We calculated the effective electron masses of 9 crystals that contain caesium with LDA. The calculations were run in Elk. The results are in the table. The relaxation of the structures was done beforehand, with PBEsol. The column with the mean atomic mass needs no calculation. The formula is enough to find it.

| crystal | structure | mean atomic mass (u) | electron mass (mₑ) |
|---|---|---|---|
| CsCdF3 | cubic perovskite | 60 | 0.39 |
| CsCdI2Br | Fmmm | 116 | 0.23 |
| Cs2IBr | P4/mmm | 118 | 0.29 |
| CsCaF3 | cubic perovskite | 46 | 0.44 |
| CsI | CsCl type | 130 | 0.26 |
| CsPbF3 | cubic perovskite | 79 | 0.41 |
| CsBr | CsCl type | 106 | 0.29 |
| CsKHCl | P4mm | 52 | 0.79 |
| CsSrF3 | cubic perovskite | 56 | 0.45 |

The largest effective electron mass belongs to CsKHCl, with 0.79 mₑ. The smallest effective electron mass belongs to CsCdI2Br, with 0.23 mₑ. In most cases, a higher mean atomic mass goes with a smaller effective electron mass. There may be exceptions.

Cs2IBr does not fit the trend when compared with CsCdI2Br. It has the higher mean atomic mass of the two (118 u and 116 u). However, its effective electron mass is larger (0.29 mₑ and 0.23 mₑ). 3 crystals in the table contain iodine. Their mean effective electron mass is 0.26 mₑ. The other crystals have a mean effective electron mass of 0.46 mₑ.